## Calculated outward shift of the neighbours, maximum shift of a host atom and defect formation energy of point defects in crystals that contain gallium

The table below lists the outward shift of the neighbours, maximum shift of a host atom and defect formation energy of 18 point defects in crystals that contain gallium. I calculate all values with PBE in the unnamed code.

| crystal | crystal structure | defect | mean outward shift of neighbours (Å) | max. shift of a host atom (Å) | defect formation energy (eV) |
|---|---|---|---|---|---|
| GaInAsP | C222 | P-on-As antisite, −2.4% biaxial strain in the (110) plane, cell of 32 atoms | -0.1 | 0.063 | -0.144 |
| Ga3In2Sb5 | C2 | In vacancy, cell of 29 atoms | -0.3 | 0.404 | 2.310 |
| AlGa2As2N | Pm | Al vacancy (next to 4 As), cell of 23 atoms | -0.3 | 0.533 | 2.299 |
| AlGa5Ru6 | Pmmm | Al-on-Ga antisite (site 1 of 3), cell of 24 atoms | 0.0 | 0.022 | -0.756 |
| AlGa3P4 | Amm2 | P vacancy (next to 4 Ga), cell of 31 atoms | -0.2 | 0.164 | 3.396 |
| Ga2SbP | R3m | P-on-Ga antisite (next to 1 P and 3 Sb), cell of 28 atoms | 0.0 | 0.226 | 1.651 |
| GaIn4As5 | Imm2 | As vacancy (next to 1 Ga and 3 In), cell of 29 atoms | -0.2 | 0.646 | 2.454 |
| Ga3InAs4 | Amm2 | Ga vacancy (site 2 of 2), cell of 31 atoms | -0.2 | 0.248 | 3.159 |
| GaIn2B3P3N3 | P31m | Ga-on-In antisite, cell of 36 atoms | -0.1 | 0.130 | -0.938 |
| AlGa2In2As5 | R3m | Al-on-In antisite (site 1 of 2), cell of 40 atoms | -0.1 | 0.178 | -0.610 |
| AlGa2In3As6 | Cm | Ga vacancy (site 2 of 2), cell of 35 atoms | -0.2 | 0.454 | 3.150 |
| Ga3As2P | P3m1 | P-on-As antisite (site 1 of 2), −0.75% biaxial strain in the (0001) plane, cell of 24 atoms | -0.1 | 0.080 | -0.182 |
| Ga2In2Sb3As | R3m | As-on-In antisite (site 2 of 2), cell of 32 atoms | 0.0 | 0.048 | 0.993 |
| GaBi | zinc blende | Ga-on-Bi antisite, cell of 32 atoms | -0.3 | 0.269 | 0.477 |
| Ga4In2Sb5P | Pm | P-on-Ga antisite (site 4 of 4), cell of 24 atoms | 0.0 | 0.093 | 1.601 |
| ScGaN2 | P-4m2 | N vacancy, cell of 31 atoms | -0.1 | 0.134 | 2.759 |
| Li2Ga4PtRh | R-3m | Li vacancy, cell of 31 atoms | -0.1 | 0.164 | 0.613 |
| GaAlAs2 | P-4m2 | Ga vacancy, cell of 31 atoms | -0.1 | 0.135 | 3.587 |

The maximum shift of a host atom is largest for the As vacancy in GaIn4As5, at 0.646 Å, and smallest for the Al-on-Ga antisite in AlGa5Ru6, at 0.022 Å. On the whole, the maximum shift of a host atom falls as the outward shift of the neighbours rises: where the outward shift of the neighbours is larger, the maximum shift of a host atom tends to be smaller. Against this tendency, the P-on-Ga antisite in Ga2SbP has a larger outward shift of the neighbours than the P-on-As antisite in GaInAsP (0.0 Å against -0.1 Å) and yet a larger maximum shift of a host atom (0.226 Å against 0.063 Å). One more counterexample involves the Ga-on-Bi antisite in GaBi and the As vacancy in GaIn4As5. For the Ga-on-Bi antisite in GaBi the outward shift of the neighbours is -0.3 Å, and for the As vacancy in GaIn4As5 it is -0.2 Å, so the As vacancy in GaIn4As5 has the larger outward shift of the neighbours, but the maximum shift of a host atom of the As vacancy in GaIn4As5 (0.646 Å) is larger than that of the Ga-on-Bi antisite in GaBi (0.269 Å). Each defect is neutral, and its energy is for atoms exchanged with the pure elements.